## Computed density, product of resistivity and mean free path, basal-plane Drude plasma energy and elastic constant C11 for crystals that contain rhodium

Below are 11 crystals that contain rhodium with their density, product of resistivity and mean free path, basal-plane Drude plasma energy and elastic constant C11. We computed them with PBEsol, using the unnamed code.

```
crystal   structure  density (g/cm³)  resistivity × mean free path (×10⁻¹⁶ Ω m²)  basal-plane Drude plasma energy (eV)  C11 (GPa)
Pt2RhIr        P3m1            19.69                                        5.10                                 7.342        508
PtRhRu2        P4mm            15.06                                        4.56                                 8.704        619
TaCuRhRu       P4mm            13.32                                       15.20                                 4.152        341
RhRu2     CdI2 type            12.58                                        4.30                                 9.607        635
TaAlRhRu       P4mm            11.91                                       10.10                                 4.903        355
TiTaAlRh       P4mm             9.59                                       14.74                                 3.809        339
In2Rh        P4/mmm             8.87                                       10.86                                 6.682        193
NbAlCoRh       P4mm             8.75                                        8.74                                 5.361        355
Ti2CuRh      P4/mmm             7.67                                        8.85                                 4.462        203
TiAlCoRh       P4mm             7.58                                       14.60                                 3.724        255
SrRhAs     P6_3/mmc             6.53                                       11.18                                 5.856        166
```

Crystals with a higher elastic constant C11 mostly have a higher density as well. Compare RhRu2 and Pt2RhIr. RhRu2 has a higher elastic constant C11 (635 GPa, against 508 GPa for Pt2RhIr), but a lower density (12.58 g/cm³, against 19.69 g/cm³). The density is highest for Pt2RhIr, with 19.69 g/cm³, and lowest for SrRhAs, with 6.53 g/cm³.